For each of 16 point defects in crystals that contain tantalum, the following table gives the maximum atomic spin moment and maximum gap near the Fermi level as calculated with HSE06@PBE in GPAW 26.7.0. All crystal structures were relaxed beforehand with PBE.

| crystal | crystal structure | defect | max. spin moment of an atom (μB) | max. gap near the Fermi level (eV) |
|---|---|---|---|---|
| MgTa2O6 | P4_2/mnm | Mo-doped, cell of 36 atoms | 0.814 | 1.8 |
| Ta2O5 | Cmmm | Mo-doped, cell of 28 atoms | 0.773 | 1.9 |
| Li2TaNbO6 | R3 | As-doped, cell of 40 atoms | 0.232 | 1.9 |
| LiTaNbAgO6 | C2 | Nb interstitial, cell of 31 atoms | 0.423 | 2.1 |
| Sr4TaAlO8 | C2/m | 12.5% N | 0.252 | 2.3 |
| Lu2TaNbSi4O16 | P-4m2 | Si vacancy (site 1 of 3), cell of 23 atoms | 0.632 | 2.6 |
| LaTaO4 | P2_1/c | Ta vacancy, cell of 23 atoms | 0.261 | 2.8 |
| Y2TaNbO8 | C2 | 12.5% N | 0.246 | 2.8 |
| TaNbB2O8 | I-4m2 | W-doped, cell of 48 atoms | 0.604 | 2.9 |
| LuTaSi2O8 | I-4 | Si vacancy (site 1 of 2), cell of 23 atoms | 0.436 | 3.1 |
| YTaO4 | P2/c | Y vacancy, cell of 23 atoms | 0.311 | 3.4 |
| TaNbO5 | Pm | H interstitial, cell of 29 atoms | 0.262 | 3.4 |
| Na2TaNbO6 | R3 | Ta interstitial, cell of 41 atoms | 0.543 | 3.4 |
| Y3TaO7 | Cmcm | 16.7% Zr | 0.492 | 3.6 |
| LiTaO3 | R3c | Hg-doped, cell of 40 atoms | 0.356 | 3.6 |
| LaYTa2O8 | P2 | 6.25% Cl | 0.553 | 3.9 |

- With 3.9 eV, LaYTa2O8 with 6.25% Cl shows the largest maximum gap near the Fermi level in the table, while the smallest maximum gap near the Fermi level, 1.8 eV, belongs to Mo-doped MgTa2O6.
- Here the maximum gap near the Fermi level and the maximum atomic spin moment appear to be largely unrelated.
- Averaged over the 4 entries that contain yttrium, the maximum gap near the Fermi level is 3.4 eV, whereas the remaining crystals average 2.6 eV.